## Values of volume per atom and formation energy for crystals that contain copper

Each row of the table is one of 13 crystals that contain copper. The columns hold volume per atom and formation energy, and these were computed in VASP with r2SCAN.

| crystal | volume per atom (Å³) | formation energy (eV/atom) |
|---|---|---|
| CuRh2Te4 (spinel) | 23.92 | -0.411 |
| La2CuAu (P4/mmm) | 25.53 | -0.490 |
| CuAg (CsCl type) | 14.40 | 0.132 |
| Cu2SnS3 (Cc) | 19.97 | -0.434 |
| Cu2AgSbS4 (I-42m) | 20.82 | -0.276 |
| Al5Cu (Pmmn) | 15.12 | 0.019 |
| Cu4SiGe (Imma) | 13.13 | 0.067 |
| ThCu2Ge2 (P4/nmm) | 17.57 | -0.522 |
| Co4CuPt3O8 (R-3m) | 10.14 | -1.096 |
| In2Cu9Sn (P-3m1) | 13.93 | 0.035 |
| Ni2Cu3 (C2/m) | 11.00 | 0.042 |
| MgCu3O4 (P3m1) | 11.38 | -1.119 |
| NaCuSe (P4/nmm) | 18.61 | -0.733 |

The formation energy and the volume per atom show no clear relation in this table. Of all the crystals here, La2CuAu has the largest volume per atom, with 25.53 Å³. The smallest volume per atom is found for Co4CuPt3O8, with 10.14 Å³.